Table: change in volume per atom and distance to the site's neighbours of point defects in crystals that contain selenium

Here are change in volume per atom and distance to the site's neighbours for 10 point defects in crystals that contain selenium. None of these are measured. They were calculated with PBE+D3(BJ) in VASP.

| crystal | crystal structure | defect | change in volume (%) | mean distance to neighbours (Å) |
|---|---|---|---|---|
| Pt2Se3S | Pm | 25% In | 5.041 | 2.6827 |
| Hf2TiSe3S3 | P3m1 | I-doped, cell of 36 atoms | 1.805 | 2.8420 |
| InSe | P-6m2 | Pb-doped, cell of 32 atoms | 1.157 | 2.8649 |
| MoSe2 | P6_3/mmc | Sb-doped, +3% biaxial strain in the (0001) plane, cell of 24 atoms | -0.302 | 2.6790 |
| BiSbTe2Se | R3m | 25% Sn | -0.388 | 3.0929 |
| TaMoSe4 | P-6m2 | Cl-doped, cell of 24 atoms | -0.417 | 2.5600 |
| WSeS | P-6m2 | 25% Cl | -0.569 | 2.5848 |
| GaInSe2 | P3m1 | 6.25% P | -1.856 | 2.3647 |
| HfSe2 | CdI2 type | 25% P | -6.779 | 2.5848 |
| TiSe2 | CdI2 type | 25% P | -7.732 | 2.4775 |

Crystals with a larger change in volume per atom mostly have a larger distance to the site's neighbours as well. Compare Pt2Se3S with 25% In with BiSbTe2Se with 25% Sn. Pt2Se3S with 25% In has the larger change in volume per atom: 5.041 % against -0.388 %. Its distance to the site's neighbours is smaller, though: 2.6827 Å against 3.0929 Å. The change in volume per atom ranges from -7.732 % for TiSe2 with 25% P to 5.041 % for Pt2Se3S with 25% In.